Worked example on point defects in crystals that contain cobalt: defect formation energy, maximum shift of a host atom and outward shift of the neighbours

In the table, 13 point defects in crystals that contain cobalt appear with their defect formation energy, maximum shift of a host atom and outward shift of the neighbours. Each value was calculated with PET-OMat-S in UPET 0.3.1.

```
crystal     crystal structure                                                             defect  defect formation energy (eV)  max. shift of a host atom (Å)  mean outward shift of neighbours (Å)
FeCo4Ni3                P-4m2  Fe-on-Ni antisite (next to 4 Co, 4 Fe and 4 Ni), cell of 32 atoms                          0.18                            0.0                                 0.008
TiNbCo4                 F-43m                                Nb-on-Ti antisite, cell of 24 atoms                          0.51                            0.0                                 0.012
FeCo2Ge               Heusler                                       Fe vacancy, cell of 31 atoms                          0.55                            0.1                                 0.037
TaNbCo4                 F-43m                                       Co vacancy, cell of 23 atoms                          1.88                            0.1                                −0.051
FeCoNi6                P4/mmm         Ni vacancy (next to 2 Co, 2 Fe and 8 Ni), cell of 31 atoms                          1.69                            0.1                                −0.029
CoNiCu4                  R-3m                                Ni-on-Co antisite, cell of 24 atoms                         −0.66                            0.0                                −0.004
VCo4Ni3Si4                 Pm                  Si-on-Ni antisite (site 3 of 3), cell of 24 atoms                          0.33                            0.3                                 0.000
AlCoAg                   I4mm                                       Co vacancy, cell of 26 atoms                          0.37                            0.1                                −0.112
FeCo2Ni4Pt              P-4m2                                Pt-on-Fe antisite, cell of 32 atoms                         −0.02                            0.1                                 0.044
V3Co2NiSi3               P3m1                        Si vacancy (next to 4 Co), cell of 35 atoms                          3.18                            0.7                                −0.182
Al4Co3Ru               P4/mmm                 Co-on-Al antisite (14-fold site), cell of 32 atoms                          1.74                            0.0                                −0.014
CoNi2Si6                 Immm                                       Ni vacancy, cell of 35 atoms                          2.48                            0.2                                −0.123
Ti3NbCo8                P-4m2              Ti vacancy (next to 12 Co and 4 Ti), cell of 23 atoms                          2.95                            0.3                                −0.046
```

On the whole, the outward shift of the neighbours was smaller where the defect formation energy was higher. For the Fe vacancy in FeCo2Ge compared with the Ni-on-Co antisite in CoNiCu4, the tendency was reversed. The defect formation energy was 0.55 eV against −0.66 eV, while the outward shift of the neighbours was 0.037 Å against −0.004 Å, so the Fe vacancy in FeCo2Ge had the higher defect formation energy and still the larger outward shift of the neighbours. Likewise, the Co-on-Al antisite in Al4Co3Ru did not follow the pattern. Its defect formation energy was 1.74 eV, higher than the 0.37 eV of the Co vacancy in AlCoAg, while its outward shift of the neighbours was −0.014 Å and thus larger than the −0.112 Å found for the Co vacancy in AlCoAg. The defect energies were computed for neutral defects, with atoms exchanged with the pure elements.